### Calculated minimum direct gaps for crystals that contain titanium

Below are calculated values of the minimum direct gaps for 17 crystals that contain titanium. The method throughout was r2SCANh, run in VASP 6.6.1. The geometries used here come from an earlier relaxation with r2SCAN. The mean atomic mass given in the table is simply taken from the formula of each crystal.

\begin{tabular}{lrrr}
\hline
crystal & structure & mean atomic mass (u) & minimum direct gap (eV) \\
\hline
TiO2 & P6\_222 & 26.62 & 4.882 \\
CaTiO3 & Cmcm & 27.19 & 3.384 \\
Ti3GeO8 & Pmmm & 28.69 & 2.756 \\
BaTiSi3O9 & P-6c2 & 29.53 & 4.685 \\
LiLaTi2O6 & P4/mmm & 33.76 & 3.455 \\
ZrTiO4 & R-3m & 33.85 & 3.107 \\
ZrTiO4 & P2\_1 & 33.85 & 3.831 \\
NaLaTi2O6 & P4/mmm & 35.36 & 3.414 \\
HfTi3O8 & P2 & 37.51 & 3.981 \\
TiRuO3 & Cc & 39.39 & 1.657 \\
TiRuO3 & R3c & 39.39 & 1.260 \\
TiWO5 & Pm & 44.53 & 2.579 \\
Rb2TiCl6 & Fm-3m & 47.94 & 3.288 \\
La2TiO5 & Pnma & 50.71 & 4.887 \\
Ba2HfTiO6 & P4/mmm & 59.70 & 3.640 \\
HfTiPb2O6 & Fm-3m & 73.68 & 3.772 \\
Ti2NiPtGe2 & P-4m2 & 82.46 & 1.194 \\
\hline
\end{tabular}

For minimum direct gap, the extremes are La2TiO5 at 4.887 eV and Ti2NiPtGe2 at 1.194 eV, the former being the largest and the latter the smallest in the set. Minimum direct gap and mean atomic mass do not appear to be connected in any clear way across these crystals. ZrTiO4 (P2_1) and HfTiPb2O6 have almost the same minimum direct gap (3.831 eV and 3.772 eV), yet their values of mean atomic mass differ clearly: 33.85 u against 73.68 u.